For 7 crystals of four elements, the following table gives the density, formation energy and volume per atom. All values were calculated with PET-OMat-S, using UPET.

| crystal | structure | density (g/cm³) | formation energy (eV/atom) | volume per atom (Å³) |
|---|---|---|---|---|
| Al2Ga3In3P8 | C2 | 3.897 | -0.3922 | 22.78 |
| RbKDy2S4 | C2/m | 4.447 | -1.8776 | 26.97 |
| TiNiSi2Ge2 | C2 | 5.811 | -0.1241 | 14.67 |
| ZrTiCN | R3m | 6.078 | -1.3388 | 11.28 |
| Al8Co3Cu3Rh2 | Pmm2 | 6.439 | -0.5729 | 12.72 |
| TiNi6SiGe5 | P-6m2 | 7.716 | -0.3588 | 13.10 |
| Ta3NbCr2C6 | Pmm2 | 10.544 | -0.3142 | 10.65 |

The highest density in the table belongs to Ta3NbCr2C6, at 10.544 g/cm³, and the lowest to Al2Ga3In3P8, at 3.897 g/cm³. Crystals with a larger volume per atom mostly have a lower density.

An exception is TiNi6SiGe5: its volume per atom is larger than that of ZrTiCN (13.10 Å³ against 11.28 Å³), yet its density is higher (7.716 g/cm³ against 6.078 g/cm³). Why is TiNi6SiGe5 denser than ZrTiCN when its volume per atom is larger? Its atoms are heavier on average, 60.87 u compared with 41.28 u, and since density is mean atomic mass over volume per atom, that accounts for the difference.